Densities of states near the Fermi level for a set of crystals that contain molybdenum

The following table gathers calculated densities of states near the Fermi level for 9 crystals that contain molybdenum. The calculations were performed in VASP at the r2SCAN level. The geometries used here are those obtained from an earlier relaxation with PBEsol. The mean atomic mass requires no calculation, being determined by the composition.

| crystal | DOS within 0.2 eV of the Fermi level (states/eV per atom) | mean atomic mass (u) |
|---|---|---|
| TaWMo2C4 (P-6m2) | 0.29 | 75.59 |
| VMo2Si5Ge (Cm) | 0.32 | 50.66 |
| W4Mo (Fmmm) | 0.42 | 166.26 |
| Ti2Mo2Si3Ge (Pm) | 0.45 | 55.56 |
| ZrTiMo2N4 (Pmm2) | 0.49 | 48.38 |
| MoPbSO2 (P4/mmm) | 0.49 | 73.44 |
| Al2Mo (CdI2 type) | 0.54 | 49.97 |
| PdPt3Mo2 (Pmm2) | 0.59 | 147.26 |
| TiMo6 (Fmmm) | 0.68 | 89.08 |

No evident connection between the density of states near the Fermi level and the mean atomic mass emerges from these values. At 0.68 states/eV per atom, the density of states near the Fermi level of TiMo6 is the highest in the table, whereas that of TaWMo2C4, at 0.29 states/eV per atom, is the lowest.